Each of the 15 crystals that contain oxygen in the table was calculated with PBEsol+D3(BJ) in Quantum ESPRESSO 7.5, and the table gives the resulting density and band gap.

```
crystal	structure	density (g/cm³)	band gap (eV)
InCuO2	R-3m	6.585	0.5
SiO2	rutile	4.283	5.6
BPO4	I-4	2.825	7.4
SiO2	P6_222	2.427	5.6
CdO	rock salt	8.382	0.0
ZnO	rock salt	7.106	1.0
SiO2	Ama2	2.272	5.8
HgO	P3_221	11.483	1.3
SrGeO3	cubic perovskite	6.397	0.5
Na3ClO	Pm-3m	2.331	2.2
BaO2	I4/mmm	5.900	2.1
CuO	P3_221	7.356	0.0
N2O	Pnma	1.551	5.8
CaCuO2	P4/mmm	5.057	0.0
HgO	I4/mmm	12.953	0.0
```

In density, the table spans from N2O, at 1.551 g/cm³, up to HgO (I4/mmm), at 12.953 g/cm³. There is a general tendency for a larger band gap to go with a lower density. The comparison of HgO (P3_221) with CaCuO2 runs against the tendency: the band gap of HgO (P3_221) is larger (1.3 eV against 0.0 eV), whereas its density is higher (11.483 g/cm³ against 5.057 g/cm³). Averaged over the 3 crystals that contain silicon, the density is 2.994 g/cm³, while the remaining crystals average 6.494 g/cm³.

Measured band gaps are usually larger than those calculated with PBEsol+D3(BJ).